The table below lists the Young's modulus, band gap and bulk modulus of 6 crystals that contain sulfur, calculated with PBE in VASP 6.6.1.

```
crystal        structure  Young's modulus (GPa)  band gap (eV)  bulk modulus (GPa)
CuSbSO               R3m                  55.90          0.646               70.55
Lu2HgS4           spinel                  62.87          0.370               63.94
Cd2TeS            P4/mmm                  69.01          0.000               56.71
MgCd3S4             P3m1                  47.79          1.442               54.13
CaSn3Se2S2        P4/mmm                  73.41          0.000               52.32
LiAgS       half-Heusler                  50.72          0.519               51.31
```

In most cases, the crystals with the higher Young's modulus showed the smaller band gap. CuSbSO and LiAgS went against this trend. CuSbSO had the higher Young's modulus of the two (55.90 GPa against 50.72 GPa), yet its band gap was larger: 0.646 eV against 0.519 eV.